The distance to the site's neighbours and change in volume per atom given here for 15 aluminium-doped crystals are results of SevenNet-l3i5 calculations carried out with SevenNet 0.13.0.

```
crystal     crystal structure                                                             defect  mean distance to neighbours (Å)  change in volume (%)
SiO2                       C2                                         Al-doped, cell of 24 atoms                            1.749                   3.6
SiGe                     Pmma                                         Al-doped, cell of 32 atoms                            2.479                   1.1
SiC                    P6_3mc                                         Al-doped, cell of 32 atoms                            1.987                   0.9
SiGe5N8                    Pm                                         Al-doped, cell of 28 atoms                            1.872                   0.8
CoNiSi4                  R-3m                                         Al-doped, cell of 24 atoms                            2.554                   0.8
Si7Ge3                   Imm2                                         Al-doped, cell of 30 atoms                            2.464                   0.8
Si9Ge                     I-4                                         Al-doped, cell of 40 atoms                            2.450                   0.6
Si3Ge3N8                  P-6                                         Al-doped, cell of 28 atoms                            1.857                   0.5
SiGe3                    Pmm2  Al-doped, −3% biaxial strain in the (100) plane, cell of 64 atoms                            2.443                   0.1
ZrHfGe2O8                 I-4                                         Al-doped, cell of 24 atoms                            1.815                  -0.1
ScAgGe                  P-62m                                         Al-doped, cell of 54 atoms                            2.756                  -0.1
SiGe2Sn3N8               Imm2                                         Al-doped, cell of 28 atoms                            2.082                  -1.0
CoNiC2O6                  R-3                                         Al-doped, cell of 40 atoms                            1.955                  -1.1
GeSn              zinc blende                                         Al-doped, cell of 32 atoms                            2.501                  -1.2
ZnSb2O4              P4_2/mbc                                         Al-doped, cell of 28 atoms                            1.945                  -4.3
```

No clear relation between the distance to the site's neighbours and the change in volume per atom is seen in this table. Among the crystals listed, the distance to the site's neighbours is largest for Al-doped ScAgGe at 2.756 Å and smallest for Al-doped SiO2 at 1.749 Å. A mean distance to the site's neighbours of 1.866 Å is found for the 4 crystals that contain oxygen, compared with 2.313 Å for the rest. Despite almost equal values of distance to the site's neighbours, 1.955 Å for Al-doped CoNiC2O6 and 1.945 Å for Al-doped ZnSb2O4, the change in volume per atom is -1.1 % for the one and -4.3 % for the other.